### Computed values for point defects in crystals that contain sulfur: change in volume per atom and distance to the site's neighbours

The table covers 13 point defects in crystals that contain sulfur. Its columns give the change in volume per atom and distance to the site's neighbours, as calculated with PBE in VASP 6.6.1.

```
crystal      crystal structure                      defect  change in volume (%)  mean distance to neighbours (Å)
CdZnS2                    P3m1                     12.5% N                  -5.7                            2.145
ZnHgS2                      Cm                    16.7% Al                  -1.1                            2.298
Sn2Pb2SeS3                 R3m  As-doped, cell of 32 atoms                  -0.7                            2.915
CdHgS2                     R3m   P-doped, cell of 28 atoms                  -0.1                            2.504
Pb4SeS3                 I4/mmm  Cl-doped, cell of 32 atoms                   0.1                            3.125
AlCuS2                   I-42d  Ga-doped, cell of 32 atoms                   0.3                            2.315
Mg2Cd4Se3S3              P-3m1  As-doped, cell of 36 atoms                   1.0                            2.753
Zn6Te5S                     Cm  Cd-doped, cell of 36 atoms                   1.2                            2.825
Cr4AlCuS8                F-43m  Sb-doped, cell of 28 atoms                   1.8                            2.595
Sn4TeSe2S5                  Cm   I-doped, cell of 24 atoms                   2.1                            3.118
MgCd3S4                  P-43m  Br-doped, cell of 32 atoms                   2.8                            2.875
Mg4CdS5                    R3m                     6.67% I                   4.8                            2.990
SnPb3S4                 P4/mmm                       25% I                  12.7                            3.215
```

The table shows a tendency. The larger the distance to the site's neighbours, the larger the change in volume per atom, in most cases. As-doped Sn2Pb2SeS3 goes against this tendency when set beside Sb-doped Cr4AlCuS8. Its distance to the site's neighbours is larger (2.915 Å against 2.595 Å). Its change in volume per atom is smaller (-0.7 % against 1.8 %). The distance to the site's neighbours of Cl-doped Pb4SeS3, 3.125 Å, is larger than the 2.875 Å of Br-doped MgCd3S4. Even so, the change in volume per atom of Cl-doped Pb4SeS3 is smaller, at 0.1 % compared with 2.8 % for Br-doped MgCd3S4. This is also an exception.